**Table of surface energy and mean nearest-neighbour distance for films with (100) faces that contain tin**

For 11 films with (100) faces that contain tin, the surface energy and mean nearest-neighbour distance were calculated with PET-OMat-S, using UPET, and are summarised in the table.

| crystal | crystal structure | film | surface energy (J/m²) | mean nearest-neighbour distance (Å) |
|---|---|---|---|---|
| SnO2(100) | rutile | 7.2 Å | 1.1 | 2.05 |
| Ni2CuSn(100) | Ama2 | 6.4 Å | 1.2 | 2.57 |
| Cu2SnTe3(100) | Imm2 | 8.6 Å | 0.3 | 2.59 |
| CuAgSn(100) | I4/mmm | 4.1 Å | 0.7 | 2.62 |
| Mg2Cu2SnSb(100) | Pmn2_1 | 8.7 Å | 0.8 | 2.63 |
| ZnNiSn8(100) | C222 | 9.7 Å | 0.5 | 2.67 |
| PbSnS2(100) | C2/m | 20.6 Å | 0.2 | 2.72 |
| Ge3SnPb2(100) | I-4m2 | 4.5 Å | 0.5 | 2.74 |
| GeSn(100) | C2/m | 16.1 Å | 0.3 | 2.75 |
| SnPbSe2(100) | P4/nmm | 4.3 Å | 0.2 | 2.82 |
| Li2Sn5(100) | P4/mbm | 5.1 Å | 0.4 | 2.94 |

A higher surface energy mostly goes with a smaller mean nearest-neighbour distance. An exception is seen for Li2Sn5(100) and PbSnS2(100): Li2Sn5(100) has the higher surface energy of the two (0.4 J/m² against 0.2 J/m²), yet its mean nearest-neighbour distance is larger (2.94 Å against 2.72 Å).

A further exception is found for ZnNiSn8(100) and Cu2SnTe3(100): ZnNiSn8(100) has the higher surface energy (0.5 J/m² against 0.3 J/m²), yet its mean nearest-neighbour distance is larger (2.67 Å against 2.59 Å). A mean surface energy of 0.3 J/m² is obtained for the 3 crystals that contain lead, compared with 0.7 J/m² for the rest.